For 9 crystals of space group P6_3/mmc, the formation energy, density and minimum direct gap were calculated with PBE using VASP 6.6.1. The results are collected in the following table. The mean atomic mass requires no calculation of the crystal, as it is fixed by the chemical formula.

| crystal | formation energy (eV/atom) | mean atomic mass (u) | density (g/cm³) | minimum direct gap (eV) |
|---|---|---|---|---|
| NaCl | -1.80 | 29.2 | 1.737 | 4.7 |
| Li3Sb | -0.64 | 35.6 | 2.996 | 1.8 |
| SrReH9 | -0.25 | 25.7 | 4.612 | 3.7 |
| ScInO3 | -2.50 | 41.6 | 5.214 | 2.2 |
| Zn4GaInO7 | -1.54 | 42.9 | 5.783 | 1.0 |
| LaGaO3 | -2.61 | 51.3 | 5.886 | 2.6 |
| Ba3Nb2PbO9 | -2.67 | 63.3 | 6.110 | 3.0 |
| AlAuO2 | -1.89 | 64.0 | 9.264 | 1.9 |
| LuN | -1.78 | 94.5 | 9.960 | 1.2 |

Crystals with a higher density tend to have a higher mean atomic mass as well, although the relation is not strict. Not every pair follows the trend, however. SrReH9 has a higher density than NaCl, with 4.612 g/cm³ compared with 1.737 g/cm³, but its mean atomic mass of 25.7 u is lower than the 29.2 u of NaCl. The lower density of NaCl compared with SrReH9, despite its heavier atoms, follows from its volume per atom of 27.8 Å³, which exceeds the 9.3 Å³ of SrReH9. No crystal in the table exceeds the density of LuN, which is 9.960 g/cm³, and none falls below that of NaCl, which is 1.737 g/cm³.

Calculations with PBE commonly produce slightly enlarged volumes and, as a consequence, slightly low densities.